# Table: maximum shift of a host atom, outward shift of the neighbours and defect formation energy for point defects in crystals that contain sulfur

The following table gives the maximum shift of a host atom, outward shift of the neighbours and defect formation energy of 8 point defects in crystals that contain sulfur. Every value in it was calculated with LDA in the unnamed plane-wave code.

<table>
<tr><th>crystal</th><th>crystal structure</th><th>defect</th><th>max. shift of a host atom (Å)</th><th>mean outward shift of neighbours (Å)</th><th>defect formation energy (eV)</th></tr>
<tr><td>Hg8Te2Se3S3</td><td>P3m1</td><td>Se-on-S antisite (site 1 of 3), cell of 48 atoms</td><td>0.1</td><td>0.090</td><td>0.1</td></tr>
<tr><td>In4SeS5</td><td>C2</td><td>Se-on-S antisite (site 1 of 3), cell of 40 atoms</td><td>0.1</td><td>0.070</td><td>0.4</td></tr>
<tr><td>ReMoS4</td><td>–</td><td>S vacancy (next to 1 Mo and 2 Re), sheet, cell of 35 atoms</td><td>0.1</td><td>-0.042</td><td>1.1</td></tr>
<tr><td>GeSnSeS3</td><td>C2/m</td><td>S-on-Ge antisite, cell of 24 atoms</td><td>0.0</td><td>0.003</td><td>1.4</td></tr>
<tr><td>TaNbTe2S2</td><td>P-6m2</td><td>Te vacancy, cell of 23 atoms</td><td>0.2</td><td>-0.192</td><td>1.5</td></tr>
<tr><td>In2SiS</td><td>R3m</td><td>S vacancy, cell of 27 atoms</td><td>1.2</td><td>-0.544</td><td>2.3</td></tr>
<tr><td>MgCdS2</td><td>P3m1</td><td>S vacancy (next to 1 Cd and 3 Mg), cell of 35 atoms</td><td>0.8</td><td>-0.250</td><td>3.7</td></tr>
<tr><td>TiSnS4</td><td>I-4</td><td>Ti vacancy, cell of 29 atoms</td><td>0.9</td><td>-0.625</td><td>4.1</td></tr>
</table>

As a rough rule, the larger the outward shift of the neighbours, the lower the defect formation energy, with some exceptions. Compare the S-on-Ge antisite in GeSnSeS3 and the S vacancy in ReMoS4. The outward shift of the neighbours is 0.003 Å for the S-on-Ge antisite in GeSnSeS3 and -0.042 Å for the S vacancy in ReMoS4, the defect formation energy 1.4 eV and 1.1 eV. Here the crystal with the larger outward shift of the neighbours has the higher defect formation energy, contrary to the trend. For the defect energies, atoms are exchanged with the pure elements, and the defects are neutral.